A computational survey of distance to the site's neighbours, substitution energy and change in volume per atom in tin-doped crystals

For 11 tin-doped crystals, the distance to the site's neighbours, substitution energy and change in volume per atom given below were computed with MACE 0.3.16 at the MACE-MPA-0 level.

```
crystal    crystal structure                      defect  mean distance to neighbours (Å)  substitution energy (eV)  change in volume (%)
ScIn3O6                   R3  Sn-doped, cell of 40 atoms                           2.1255                     4.704                 0.172
AlP                 wurtzite  Sn-doped, cell of 36 atoms                           2.5278                     1.345                 0.949
Al2GaN3                   R3  Sn-doped, cell of 48 atoms                           2.0734                     1.775                 1.810
NbCoSb          half-Heusler  Sn-doped, cell of 24 atoms                           2.6193                    -0.192                 0.164
AlGaAg2O4              P-3m1  Sn-doped, cell of 32 atoms                           2.0769                     1.178                 2.357
InP                rock salt  Sn-doped, cell of 54 atoms                           2.9856                     0.368                 1.407
Al2Cu              CdI2 type  Sn-doped, cell of 27 atoms                           2.9056                     0.768                 3.208
Ge                  P4_32_12  Sn-doped, cell of 48 atoms                           2.6809                     0.290                 0.632
BaSi2                 P4_132  Sn-doped, cell of 24 atoms                           2.6779                     0.016                 2.795
GaAlN2                Pmc2_1  Sn-doped, cell of 32 atoms                           2.0823                     1.712                 2.548
Zr4Ni2N                Fd-3m  Sn-doped, cell of 28 atoms                           2.6983                    -0.368                -0.556
```

The substitution energy generally runs counter to the distance to the site's neighbours, being lower in crystals whose distance to the site's neighbours is larger. One departure from the trend concerns Sn-doped Al2Cu and Sn-doped NbCoSb: the distance to the site's neighbours of Sn-doped Al2Cu is larger (2.9056 Å versus 2.6193 Å), yet its substitution energy (0.768 eV) is higher than that of Sn-doped NbCoSb (-0.192 eV). The 3 crystals that contain gallium have a mean distance to the site's neighbours of 2.0775 Å, compared with 2.6526 Å for the remaining entries.